Crystals that contain platinum: maximum lasting d-shell moment and Sommerfeld coefficient

In this exercise we work with 13 crystals that contain platinum, whose maximum lasting d-shell moment and Sommerfeld coefficient were computed at the PBEsol+DMFT level in w2dynamics 1.1.5 on the bands of Quantum ESPRESSO 7.5. These values were computed on structures relaxed beforehand with PBEsol. The DMFT results are for the paramagnetic state at 600 K. Only the mean atomic mass was obtained without calculation, simply from the formula.

```
crystal,max. lasting moment of a d shell (μB),Sommerfeld coefficient γ (mJ/(K²·mol of atoms)),mean atomic mass (u)
CoNi2Pt12 (I4/m),1.6,6.2,167.8
Mn3Pt (Cu3Au type),1.4,14.4,90.0
CoPt2 (I4/mmm),1.3,15.3,149.7
Co4Pt5 (I4/mmm),1.2,14.5,134.6
Co3Ni2Pt (I4_1/amd),1.1,21.5,81.5
Co2NiPt (Amm2),1.1,20.4,92.9
Ti2MnAl2FePt2 (P-4m2),1.0,3.8,81.3
Co8Pt (I4/mmm),0.7,12.6,74.1
Al7Co3Ni2Pt2 (P2/m),0.4,2.2,62.4
Ni2Pt12Ru (I4/m),0.4,4.9,170.6
NiPt2 (I4/mmm),0.4,5.6,149.6
VPt4 (I4/m),0.3,3.5,166.3
NiPt2Sn (P4/mmm),0.2,1.0,141.9
```

Reading down the column, CoNi2Pt12 has the largest maximum lasting d-shell moment, 1.6 μB, and NiPt2Sn the smallest, 0.2 μB. If the rows are compared pairwise, the one with the larger maximum lasting d-shell moment usually also has the larger Sommerfeld coefficient.

Against the tendency, CoNi2Pt12 combines a larger maximum lasting d-shell moment than Co3Ni2Pt (1.6 μB against 1.1 μB) with a Sommerfeld coefficient that is smaller (6.2 mJ/(K²·mol of atoms) against 21.5 mJ/(K²·mol of atoms)). Turning to Mn3Pt and Co2NiPt, we meet another exception. The maximum lasting d-shell moment is larger for Mn3Pt (1.4 μB) than for Co2NiPt (1.1 μB), yet the Sommerfeld coefficient of Mn3Pt is smaller, at 14.4 mJ/(K²·mol of atoms) compared with 20.4 mJ/(K²·mol of atoms) for Co2NiPt.